The net spin moment per atom and degree of spin polarisation near the Fermi level given here for 9 crystals of three elements were obtained by calculation, using r2SCAN as implemented in VASP. Structural relaxation was done beforehand with PBEsol, and the values here were calculated on those structures. Unlike the other columns, the mean atomic mass was not calculated but taken from the formula of each crystal.

\begin{tabular}{lrrr}
\hline
crystal & net moment per atom (μB) & degree of spin polarisation (\%) & mean atomic mass (u) \\
\hline
ScMnO3 (P6\_3/mmc) & 0.8 & 97 & 30 \\
NaVS2 (R3m) & 0.5 & 100 & 35 \\
MnZnO2 (P-6m2) & 1.2 & 83 & 38 \\
VMnSi2 (P2\_1) & 0.5 & 13 & 41 \\
MnCo4Ni3 (P-4m2) & 1.6 & 57 & 58 \\
LaGdSi4 (I-4m2) & 1.2 & 2 & 68 \\
Mn5FeSn2 (Amm2) & 1.8 & 12 & 71 \\
ZrVTe8 (P422) & 0.1 & 13 & 116 \\
LaGdAu4 (F-43m) & 1.3 & 5 & 181 \\
\hline
\end{tabular}

Of all crystals in the table, NaVS2 has the highest degree of spin polarisation near the Fermi level (100 %) and LaGdSi4 the lowest (2 %). As a general tendency, the degree of spin polarisation near the Fermi level is lower where the mean atomic mass is higher. Not every pair follows the trend. ZrVTe8, whose mean atomic mass is higher than that of LaGdSi4 (116 u versus 68 u), has a degree of spin polarisation near the Fermi level of 13 %, which is higher than the 2 % found for LaGdSi4.